Here we have 13 crystals of space group P-6m2, and the table gives their density and volume per atom as we calculate them with PBE in VASP 6.6.1. We work out the mean atomic mass from the formula, so it isn't a result of the calculations.

| crystal | mean atomic mass (u) | density (g/cm³) | volume per atom (Å³) |
|---|---|---|---|
| SmHfW | 171 | 12.50 | 22.7 |
| Hf3H | 134 | 12.93 | 17.2 |
| GaSb3 | 109 | 5.85 | 30.9 |
| Dy2H | 109 | 8.45 | 21.4 |
| Mg2AuW | 107 | 10.10 | 17.6 |
| Nd2Y2Cl | 100 | 4.43 | 37.6 |
| HfN | 96 | 9.78 | 16.4 |
| SbSeBr3 | 88 | 4.65 | 31.5 |
| Mg3Cd2Te3 | 85 | 5.01 | 28.2 |
| As3Se | 76 | 6.40 | 19.7 |
| Mg3CdSe4 | 63 | 3.84 | 27.1 |
| Zr5AlN6 | 47 | 6.71 | 11.7 |
| Si4Se | 38 | 3.02 | 21.1 |

The table shows a clear tendency. Crystals whose mean atomic mass is higher mostly have a density that is higher too. Not every pair follows it. Nd2Y2Cl has a mean atomic mass of 100 u and Zr5AlN6 one of 47 u, but the density of Nd2Y2Cl is 4.43 g/cm³, which is lower than the 6.71 g/cm³ of Zr5AlN6. Nd2Y2Cl loses on density to Zr5AlN6 despite its heavier atoms, because they are spread out more (37.6 Å³ per atom against 11.7 Å³). Density is mean atomic mass divided by volume per atom, and here the volume wins. Hf3H has the highest density in the table, 12.93 g/cm³, and Si4Se has the lowest, 3.02 g/cm³.